### Point defects in crystals that contain oxygen: calculated substitution energy, change in volume per atom and distance to the site's neighbours

Listed below are 12 point defects in crystals that contain oxygen, each with its substitution energy, change in volume per atom and distance to the site's neighbours as calculated with PET-OMat-S in UPET.

| crystal | crystal structure | defect | substitution energy (eV) | change in volume (%) | mean distance to neighbours (Å) |
|---|---|---|---|---|---|
| IrO2 | P4_2/mnm | Al-doped, cell of 24 atoms | -5.46 | -2.0 | 1.935 |
| Ba3Zr2HfO9 | P4/mmm | K-doped, cell of 30 atoms | 3.72 | -0.4 | 3.022 |
| NaLiTa2O6 | R3 | Mg-doped, cell of 40 atoms | -0.35 | -0.1 | 2.171 |
| MgZnO2 | P4/mmm | Cu-doped, cell of 32 atoms | 5.05 | 0.2 | 2.172 |
| BaY2O4 | spinel | Rb-doped, cell of 56 atoms | 3.35 | 0.3 | 2.622 |
| Ta2O5 | Cmmm | Nb-doped, cell of 28 atoms | 1.18 | 0.3 | 2.027 |
| HfGeO4 | I4_1/a | Sc-doped, cell of 24 atoms | 2.76 | 0.7 | 2.242 |
| RhBO3 | R-3c | Pt-doped, cell of 40 atoms | 1.58 | 0.7 | 2.061 |
| Zn2GeSnO6 | R3 | Ga-doped, cell of 40 atoms | 0.52 | 0.7 | 2.015 |
| SnSiO4 | P-42_1m | In-doped, cell of 24 atoms | 1.74 | 0.9 | 2.128 |
| Sc2AlGaO6 | R3 | Sn-doped, cell of 40 atoms | 1.46 | 1.4 | 2.093 |
| Zn3CdO4 | Cm | In-doped, cell of 32 atoms | 0.33 | 2.1 | 2.116 |

Between Al-doped IrO2 and K-doped Ba3Zr2HfO9 lies the full spread in distance to the site's neighbours, from 1.935 Å to 3.022 Å. As a rule, the substitution energy tends to be higher where the distance to the site's neighbours is larger. One exception is Mg-doped NaLiTa2O6: its distance to the site's neighbours is larger than that of Pt-doped RhBO3 (2.171 Å against 2.061 Å), yet its substitution energy, -0.35 eV, is lower than that of Pt-doped RhBO3, 1.58 eV. The energies listed are for neutral defects, with atoms exchanged with the pure elements.